Calculations with PBE in GPAW 26.7.0 gave the volume per atom, formation energy and density of 8 crystals of four elements shown in the table. The column for mean atomic mass is computed from the formula alone. Densities from PBE are usually slightly too low, because its volumes are slightly larger than measured. The data say nothing about whether the crystals can be prepared. Some of them are purely hypothetical.

```
crystal,volume per atom (Å³),formation energy (eV/atom),density (g/cm³),mean atomic mass (u)
TiTaNbC3 (P-3m1),10.90,-0.7536,9.081,59.6
ZrTaAlC3 (C2/c),11.44,-0.3607,8.106,55.9
NbWMo2Si8 (I-4m2),13.92,-0.4391,6.892,57.8
Co2WMoO8 (P2),10.95,-1.5985,6.646,43.8
Zr2Ge2PI (P4mm),20.99,-0.6764,6.403,80.9
LiHgSnSb2 (P-4m2),31.45,-0.0925,6.017,114.0
Sr2InAgO4 (P4/mmm),18.14,-1.7675,5.286,57.7
Al2InAsP2 (Imm2),23.39,-0.4649,3.616,50.9
```

The largest volume per atom in the table is that of LiHgSnSb2 (31.45 Å³), the smallest that of TiTaNbC3 (10.90 Å³). Density and volume per atom tend to move in opposite directions across the table.

ZrTaAlC3 departs from the tendency relative to Co2WMoO8: density 8.106 g/cm³ against 6.646 g/cm³, volume per atom 11.44 Å³ against 10.95 Å³. Its volume per atom is thus larger although its density is higher. The higher density of ZrTaAlC3 relative to Co2WMoO8, despite a larger volume per atom, follows from its heavier atoms (55.9 u against 43.8 u on average).